The outward shift of the neighbours and maximum shift of a host atom of point defects in crystals that contain gallium

Below you will find 8 point defects in crystals that contain gallium, each with its outward shift of the neighbours and maximum shift of a host atom. These numbers were calculated, not measured: the method is CHGNet 0.3.0+D3(BJ), and the program is the chgnet package.

| crystal | crystal structure | defect | mean outward shift of neighbours (Å) | max. shift of a host atom (Å) |
|---|---|---|---|---|
| Al2Ga3In3N8 | P3m1 | Ga vacancy (site 3 of 3), cell of 47 atoms | 0.24 | 0.3 |
| Al2Ga4P3N3 | P3m1 | Ga-on-P antisite (site 2 of 3), cell of 36 atoms | 0.08 | 0.2 |
| Ga5P4N | R3m | P vacancy (site 3 of 4), cell of 29 atoms | −0.06 | 0.1 |
| AlGa4P5 | Imm2 | P vacancy (next to 2 Al and 2 Ga), cell of 29 atoms | −0.07 | 0.1 |
| Ga2In2Se3S | R3m | Se vacancy (site 3 of 3), cell of 31 atoms | −0.22 | 0.2 |
| GaIn3As4 | Amm2 | Ga vacancy, cell of 31 atoms | −0.43 | 0.5 |
| GaIn2As3 | Imm2 | In vacancy, cell of 29 atoms | −0.50 | 0.7 |
| GaIn3TeSe3 | P3m1 | In vacancy (site 2 of 3), cell of 31 atoms | −0.72 | 1.6 |

The largest outward shift of the neighbours belongs to the Ga vacancy in Al2Ga3In3N8 (0.24 Å), and the smallest to the In vacancy in GaIn3TeSe3 (−0.72 Å). Crystals with a larger maximum shift of a host atom mostly have a smaller outward shift of the neighbours. The trend is not followed by the Ga vacancy in Al2Ga3In3N8 and the P vacancy in AlGa4P5. The maximum shift of a host atom of the Ga vacancy in Al2Ga3In3N8 is larger (0.3 Å, against 0.1 Å for the P vacancy in AlGa4P5), while the outward shift of the neighbours of the Ga vacancy in Al2Ga3In3N8, at 0.24 Å, is larger than the −0.07 Å of the P vacancy in AlGa4P5. If you take only the 3 crystals that contain nitrogen, their outward shift of the neighbours averages 0.09 Å, compared with −0.39 Å for the rest.